The table below gives calculated values of the volume per atom, formation energy and effective hole mass for 14 crystals of space group Cmc2_1. All calculations used r2SCAN as implemented in VASP.

| crystal | volume per atom (Å³) | formation energy (eV/atom) | hole mass (mₑ) |
|---|---|---|---|
| RbKS3 | 28.764 | −0.98 | 3.05 |
| Si2N2O | 11.871 | −1.88 | 2.38 |
| RbKSe3 | 32.617 | −0.96 | 1.89 |
| Li2SnO3 | 11.852 | −1.97 | 1.42 |
| Na2GeS3 | 24.820 | −0.99 | 1.36 |
| BaSnPbO4 | 16.159 | −2.06 | 1.36 |
| Li2S3 | 18.890 | −0.84 | 1.34 |
| Mg2PbSe2S | 28.520 | −1.16 | 1.16 |
| RbKTe3 | 40.290 | −0.87 | 0.91 |
| Mg2CdSe2S | 25.832 | −1.27 | 0.58 |
| B3P2N | 9.683 | −0.37 | 0.34 |
| Zn2CdSe3 | 24.624 | −0.81 | 0.31 |
| Cd3TeSe2 | 30.919 | −0.68 | 0.27 |
| CdHg2S3 | 25.940 | −0.39 | 0.16 |

No clear relation between volume per atom and formation energy is apparent in this table.